Net spin moment per atom and c-axis Drude plasma energy of crystals of three elements

With PBEsol in VASP, the net spin moment per atom and c-axis Drude plasma energy were calculated for 7 crystals of three elements. The results are listed in the table.

```
crystal	net moment per atom (μB)	c-axis Drude plasma energy (eV)
Mn2NiPd (I4/mmm)	2.2	6.851
FeCo2Pd (P4/mmm)	1.6	6.329
Co2AgIr (P4/mmm)	1.1	6.546
Co2RhMo (P3m1)	0.6	4.726
HfVN2 (R3m)	0.3	2.952
HfCrC (P3m1)	0.2	2.318
LiTiTe2 (P-3m1)	0.1	1.586
```

At the top of the range in c-axis Drude plasma energy stands Mn2NiPd, with 6.851 eV. At the bottom stands LiTiTe2, with 1.586 eV. When the crystals are compared, a higher c-axis Drude plasma energy is usually matched by a larger net spin moment per atom. Against this tendency, the net spin moment per atom of Co2AgIr (1.1 μB) is smaller than that of FeCo2Pd (1.6 μB), although Co2AgIr has a higher c-axis Drude plasma energy (6.546 eV against 6.329 eV). Averaged over the 3 crystals that contain cobalt, the c-axis Drude plasma energy is 5.867 eV. Averaged over the others, it is 3.427 eV.